### Crystals that contain manganese compared by band gap and net spin moment per atom

Using the unnamed code with r2SCAN+rVV10, we calculated the band gap and net spin moment per atom of 13 crystals that contain manganese. Here are the numbers. We took structures that had already been relaxed with rVV10. The mean atomic mass column is derived from the formula alone and is not part of the computed results.

| crystal | structure | band gap (eV) | mean atomic mass (u) | net moment per atom (μB) |
|---|---|---|---|---|
| Mn2Pb2Te5 | P-3m1 | 0.00 | 129.14 | 0.91 |
| MnFeP2Te6 | R3 | 0.00 | 93.83 | 0.53 |
| Mn2SbPSe6 | R3 | 0.00 | 73.64 | 0.80 |
| MnPSe3 | C2/m | 0.32 | 64.56 | 1.00 |
| MnNiBr2Cl2 | C2/m | 1.19 | 57.39 | 1.17 |
| MnFePBr | Pmm2 | 0.00 | 55.42 | 1.41 |
| MnSbS3 | R-3 | 0.32 | 54.58 | 0.00 |
| MnZnCl4 | C2/m | 2.87 | 43.69 | 0.83 |
| MnCl2 | R-3m | 3.13 | 41.95 | 0.00 |
| MnCl2 | CdI2 type | 2.87 | 41.95 | 1.67 |
| MnCl3 | R3 | 0.25 | 40.32 | 0.25 |
| VMnP2S6 | C2 | 1.40 | 36.02 | 0.20 |
| MnFeH4O4 | P2/m | 0.52 | 17.88 | 0.90 |

A good pair to compare is Mn2Pb2Te5 and MnFeH4O4. Their net spin moments per atom are close, at 0.91 μB and 0.90 μB, while their mean atomic masses are well apart, at 129.14 u and 17.88 u. The net spin moment per atom and the mean atomic mass appear unrelated in this table, at least in any clear way.